The minimum optical phonon frequency and elastic constant C12 of 10 crystals that contain sulfur are given in the table. All of them were obtained from calculations with r2SCAN+rVV10 in the unnamed code.

\begin{tabular}{lrr}
\hline
crystal & min. optical phonon at Γ (cm⁻¹) & C12 (GPa) \\
\hline
Cu2SeS (P-6m2) & 92.2 & 108 \\
W3MoS8 (P-6m2) & 17.5 & 60 \\
CrMoS4 (P-6m2) & 32.9 & 59 \\
PtSnS4 (P-3m1) & 27.9 & 47 \\
Sb2Te2S (R3m) & 29.9 & 43 \\
Al4Se3S (P3m1) & 21.5 & 29 \\
Zr2SeS3 (P3m1) & 28.0 & 28 \\
SiPbS4 (P-4m2) & 30.0 & 0 \\
TiSiS4 (P-4m2) & 41.3 & -1 \\
SiGeS4 (P-4m2) & 44.5 & -5 \\
\hline
\end{tabular}

The minimum optical phonon frequency does not follow the elastic constant C12 in any obvious way in this set. The 3 crystals that contain silicon have a mean elastic constant C12 of -2 GPa, the others one of 53 GPa.